All values in the following table come from PBE calculations in GPAW and give the Fermi velocity, volume per atom and density of 9 crystals that contain tin.

```
crystal	structure	mean Fermi velocity (×10⁵ m/s)	volume per atom (Å³)	density (g/cm³)
Ni2RuSn	Heusler	1.54	13.8	10.1
HfSiSnC	P3m1	2.83	18.3	7.7
GeSnPbC	P3m1	6.12	23.1	7.4
CuAuSnSb	P3m1	7.76	21.8	9.5
NiPtSn2	P-3m1	7.98	19.1	10.7
GeSn2	fluorite	9.00	28.3	6.1
AgAuSn2	P-3m1	10.21	23.9	9.4
InAgSn2	C2/m	10.44	25.3	7.6
ZnSn	I-4m2	11.81	23.0	6.7
```

Sorting the table by density shows the volume per atom mostly falling, so crystals with a higher density usually have a smaller volume per atom. The tendency does not hold for CuAuSnSb and HfSiSnC. Although the density of CuAuSnSb is higher (9.5 g/cm³ against 7.7 g/cm³), its volume per atom is larger than that of HfSiSnC (21.8 Å³ against 18.3 Å³). CuAuSnSb ends up denser than HfSiSnC even though its volume per atom is larger. The explanation lies in the mean atomic mass, 125 u for CuAuSnSb against 84 u for HfSiSnC, because density is that mass divided by the volume per atom. NiPtSn2 shows the highest density in this set, 10.7 g/cm³, and GeSn2 the lowest, 6.1 g/cm³. HfSiSnC and InAgSn2 match closely in density (7.7 g/cm³ versus 7.6 g/cm³) but are well apart in volume per atom, where HfSiSnC has 18.3 Å³ and InAgSn2 has 25.3 Å³.